## Calculated mean nearest-neighbour distance, density of states near the Fermi level and work function of films that contain tantalum

For 7 films that contain tantalum I computed mean nearest-neighbour distance, density of states near the Fermi level and work function at the r2SCAN+rVV10 level in the unnamed code. The table gives the values.

| crystal | crystal structure | film | mean nearest-neighbour distance (Å) | DOS within 0.2 eV of the Fermi level (states/eV per atom) | work function (eV) |
|---|---|---|---|---|---|
| Ta2Ni3(110) | P4/nmm | 4.4 Å | 2.4087 | 0.66 | 4.69 |
| Zr2TaSiC4(11-20) | P3m1 | 8.5 Å | 2.0042 | 0.26 | 3.25 |
| TaWC(11-20) | P3m1 | 7.7 Å | 2.0963 | 0.64 | 4.02 |
| Ta3WMo2(110) | P4/mmm | 9.0 Å | 2.7273 | 0.79 | 4.83 |
| Ta2BP(11-20) | R-3m | 8.3 Å | 2.2750 | 0.50 | 4.46 |
| Hf2TaSi2(100) | P4/mbm | 13.6 Å | 2.5698 | 0.63 | 4.06 |
| TaWMo(100) | I4mm | 4.8 Å | 2.5853 | 1.09 | 3.88 |

I find the largest mean nearest-neighbour distance for Ta3WMo2(110) (2.7273 Å) and the smallest for Zr2TaSiC4(11-20) (2.0042 Å). Sorting by density of states near the Fermi level shows a tendency: the crystals with a higher density of states near the Fermi level mostly have a larger mean nearest-neighbour distance. Ta2Ni3(110) and Hf2TaSi2(100) are an exception. Ta2Ni3(110) has the higher density of states near the Fermi level (0.66 states/eV per atom against 0.63 states/eV per atom). Yet its mean nearest-neighbour distance is smaller, at 2.4087 Å against 2.5698 Å. The density of states near the Fermi level hardly separates TaWC(11-20) from Hf2TaSi2(100) (0.64 states/eV per atom against 0.63 states/eV per atom). The mean nearest-neighbour distance, however, does: 2.0963 Å for TaWC(11-20), 2.5698 Å for Hf2TaSi2(100).